We calculate the minimum direct gaps of 13 crystals of three elements with HSEsol in the unnamed code, and the table below gives the results. The crystal structures come from an earlier relaxation with PBEsol. We take the mean atomic mass from the formula, not from the calculations.

```
crystal          structure  mean atomic mass (u)  minimum direct gap (eV)
SnSiO4                 I-4                 35.13                     5.33
Ti3CO8                 R3m                 23.63                     4.39
SnPbO3    cubic perovskite                 74.78                     4.25
BaTiO3                 R3m                 46.64                     4.10
BaTiO3            P6_3/mmc                 46.64                     3.28
BaTiO3    cubic perovskite                 46.64                     3.25
BaSnO3    cubic perovskite                 60.81                     2.94
Sc3AlN4              P-6m2                 27.23                     2.85
Ba3In2O6            I4/mmm                 67.06                     2.77
GaAlP2                 R3m                 39.66                     2.69
Cs2SnBr6             Fm-3m                 95.99                     2.31
Sc2GaN3              P-6m2                 33.61                     1.92
NaSnP               P6_3mc                 57.56                     1.88
```

Of all entries, SnSiO4 shows the largest minimum direct gap (5.33 eV) and NaSnP the smallest minimum direct gap (1.88 eV). The mean atomic mass does not follow the minimum direct gap in any clear way in this set.